## Table of density and volume per atom for crystals that contain carbon

In this exercise we work with 9 crystals that contain carbon, whose density and volume per atom were computed at the MACE-MPA-0 level in MACE 0.3.16. Mean atomic masses need no calculation of this kind, since they follow from the formula.

| crystal | structure | mean atomic mass (u) | density (g/cm³) | volume per atom (Å³) |
|---|---|---|---|---|
| Si3Sn2C | Cm | 55.61 | 4.7 | 19.4 |
| Si5C | P-3m1 | 25.41 | 2.5 | 17.0 |
| HfWGeC | R3m | 111.74 | 12.7 | 14.6 |
| ZrHfCN | P2_1/m | 73.93 | 10.0 | 12.3 |
| Hf4Nb2CN5 | P-3m1 | 81.82 | 11.8 | 11.5 |
| TaRuC2 | P-6 | 76.51 | 11.3 | 11.3 |
| Nb4WC5 | R-3m | 61.55 | 9.1 | 11.2 |
| TaNb2CN2 | Amm2 | 67.80 | 10.1 | 11.2 |
| Nb4CN3 | Imm2 | 53.21 | 8.0 | 11.1 |

If the rows are compared pairwise, the one with the higher density usually also has the higher mean atomic mass. Compare TaNb2CN2 with ZrHfCN. With 10.1 g/cm³ against 10.0 g/cm³, TaNb2CN2 has the higher density, and still its mean atomic mass is lower: 67.80 u against 73.93 u. Averaged over the 3 crystals that contain hafnium, the density comes to 11.5 g/cm³, compared with 7.6 g/cm³ for the rest. Of all entries, HfWGeC shows the highest density (12.7 g/cm³), while Si5C shows the lowest (2.5 g/cm³).